The table lists formation energy, band gap and volume per atom for 10 crystals of space group P3m1 that contain selenium, calculated with PBEsol in VASP 6.6.1.

```
crystal       formation energy (eV/atom)  band gap (eV)  volume per atom (Å³)
NaCu4SeS3                        −0.3904            0.0                  17.0
Be5CdSe6                         −0.6910            1.4                  18.6
Pd4TeSe7                         −0.3363            0.0                  19.8
Cu3TeSe2                         −0.0739            0.0                  20.3
TiPtTe2Se2                       −0.6352            0.0                  23.1
Zn2CdHg3Se6                      −0.3812            0.0                  26.6
Zn4Hg2Te3Se3                     −0.3720            0.0                  27.2
Cd6Te2SeS3                       −0.4904            0.0                  28.3
Ca4SbAsSe                        −1.1949            1.1                  32.1
Hg6Te5Se                         −0.1472            0.0                  33.6
```

- The formation energy ranges from −1.1949 eV/atom for Ca4SbAsSe to −0.0739 eV/atom for Cu3TeSe2.
- As a rule, though not without exceptions, the band gap is smaller for crystals whose formation energy is higher.
- The comparison of Be5CdSe6 with Ca4SbAsSe runs against the tendency: the formation energy of Be5CdSe6 is higher (−0.6910 eV/atom against −1.1949 eV/atom), whereas its band gap is larger (1.4 eV against 1.1 eV).
- Among the 6 crystals that contain tellurium, the formation energy averages −0.3425 eV/atom. For the remaining crystals, the average is −0.6644 eV/atom.

Calculations of this kind do not show whether all of these crystals can be made, and some of them exist only on paper.